**Minimum direct gap, density and volume per atom across a set of crystals of space group R-3 that contain oxygen**

The table gives calculated values of the minimum direct gap, density and volume per atom for 6 crystals of space group R-3 that contain oxygen. The calculations were done in CP2K with PBE+D3. Unlike the other columns, the mean atomic mass was not calculated in the runs but simply worked out from the formula.

| crystal | mean atomic mass (u) | minimum direct gap (eV) | density (g/cm³) | volume per atom (Å³) |
|---|---|---|---|---|
| MgCdC2O6 | 25.7 | 4.35 | 3.959 | 10.768 |
| In2O3 | 55.5 | 1.00 | 6.592 | 13.987 |
| AsHO3 | 24.8 | 2.29 | 4.600 | 8.947 |
| Ba2BiSbO6 | 70.1 | 2.15 | 7.062 | 16.493 |
| CaMgC2O6 | 18.4 | 5.49 | 2.771 | 11.050 |
| LiBiO3 | 52.8 | 1.13 | 6.862 | 12.774 |

Ba2BiSbO6 has the largest volume per atom in the table (16.493 Å³), while the smallest volume per atom belongs to AsHO3 (8.947 Å³). There is a general tendency for the volume per atom and the mean atomic mass to rise together, so a larger volume per atom usually comes with a higher mean atomic mass. An exception is CaMgC2O6: its volume per atom is larger than that of MgCdC2O6 (11.050 Å³ against 10.768 Å³), yet its mean atomic mass is lower (18.4 u against 25.7 u).